Listed here are 7 crystals with the hcp structure with their mean nearest-neighbour distance and lattice parameter c. All values were calculated with GFN1-xTB in tblite 0.8.0.

```
crystal	mean nearest-neighbour distance (Å)	c (Å)
Ru	2.687	4.3506
Rh	2.712	4.5157
Ir	2.757	4.6793
Pd	2.762	4.8042
Ti	2.956	4.8363
Ag	2.979	4.9220
Ge	2.904	5.0296
```

The lattice parameter c ranges from 4.3506 Å for Ru to 5.0296 Å for Ge. On the whole, the mean nearest-neighbour distance follows the lattice parameter c, with a larger lattice parameter c usually accompanied by a larger mean nearest-neighbour distance. For Ge and Ti, the tendency is reversed. Although Ge has the larger lattice parameter c (5.0296 Å against 4.8363 Å), its mean nearest-neighbour distance of 2.904 Å is smaller than that of Ti, 2.956 Å.